Results for films that contain hafnium: electron affinity, minimum direct gap, surface energy and ionisation energy

In the table that follows, 9 films that contain hafnium are listed together with their electron affinity, minimum direct gap, surface energy and ionisation energy. These values were not measured but calculated, with PBEsol in Quantum ESPRESSO.

```
crystal         crystal structure    film  electron affinity (eV)  minimum direct gap (eV)  surface energy (J/m²)  ionisation energy (eV)
BaLa2HfO6(001)             P2_1/c   8.7 Å                   1.140                    3.041                    1.0                     4.0
BaHfTe3(100)                 Pnma   4.0 Å                   4.335                    0.303                    0.7                     4.6
Y2HfGeO7(010)                  Cm   4.6 Å                   1.772                    3.312                    1.3                     5.0
HfO2(100)                P4_2/nmc  16.0 Å                   1.793                    3.766                    1.4                     5.5
Y2HfSiO7(010)                  Cm  13.8 Å                   1.719                    4.037                    1.2                     5.6
HfGeO4(001)                  P2/c   7.4 Å                   3.150                    2.617                    1.2                     5.8
HfSnS4(110)                  Imma   5.1 Å                   4.893                    1.201                    0.4                     6.0
HfTiO4(010)              P2_12_12  10.2 Å                   3.859                    2.930                    1.3                     6.8
HfMoO5(100)                Pmn2_1   9.6 Å                   5.471                    1.676                    0.3                     7.0
```

Where the minimum direct gap was larger, the surface energy was mostly higher too. This did not hold for Y2HfSiO7(010) and Y2HfGeO7(010). The minimum direct gap of Y2HfSiO7(010) was larger (4.037 eV against 3.312 eV), while its surface energy was lower (1.2 J/m² against 1.3 J/m²).